## Calculated change in volume per atom and distance to the site's neighbours for point defects in crystals that contain chromium

The table holds calculated change in volume per atom and distance to the site's neighbours. It covers 17 point defects in crystals that contain chromium. The calculations used MACE-MPA-0 in MACE.

| crystal | crystal structure | defect | change in volume (%) | mean distance to neighbours (Å) |
|---|---|---|---|---|
| Cr23C6 | Fm-3m | W-doped, cell of 29 atoms | 1.17 | 2.581 |
| TaCr3CN3 | P3m1 | B-doped, cell of 32 atoms | -0.02 | 2.204 |
| Cr3Si | Pm-3n | Mn-doped, cell of 32 atoms | -0.01 | 2.611 |
| Ti3CrN4 | Pm-3m | 12.5% Cl | 10.80 | 2.337 |
| Cr2Al | I4/mmm | Si-doped, cell of 27 atoms | -1.39 | 2.724 |
| TiCrC2 | R-3m | Fe-doped, cell of 28 atoms | 0.06 | 2.006 |
| Zr2HfCrN4 | R3m | Co-doped, cell of 32 atoms | 0.66 | 2.224 |
| CrWSi2Ge2 | Amm2 | Ni-doped, cell of 36 atoms | 0.19 | 2.617 |
| TiCrAlC | P6_3mc | V-doped, cell of 32 atoms | -0.72 | 2.018 |
| LaCrO3 | R-3c | Ba-doped, cell of 40 atoms | 0.41 | 2.803 |
| MgCr5Se8 | F-43m | V-doped, cell of 28 atoms | 0.37 | 2.493 |
| CrMo2N3 | P-6m2 | 12.5% Sb | 3.09 | 2.358 |
| NaCrSe2 | R-3m | V-doped, cell of 28 atoms | 0.12 | 2.601 |
| CrAgO2 | R-3m | Pb-doped, cell of 28 atoms | 1.19 | 2.293 |
| CrBO3 | R-3c | Fe-doped, cell of 40 atoms | 0.27 | 2.047 |
| Cr2O3 | R-3c | Zn-doped, cell of 40 atoms | 0.00 | 2.122 |
| VCrAs2 | Pmc2_1 | 25% P | -4.23 | 2.549 |

Ti3CrN4 with 12.5% Cl has the largest change in volume per atom in the table, 10.80 %. VCrAs2 with 25% P has the smallest change in volume per atom, -4.23 %. No consistent relation between the distance to the site's neighbours and the change in volume per atom appears in this set. Of the crystals listed, 4 contain nitrogen. Mean change in volume per atom: 3.63 %. Mean for the remainder: -0.20 %.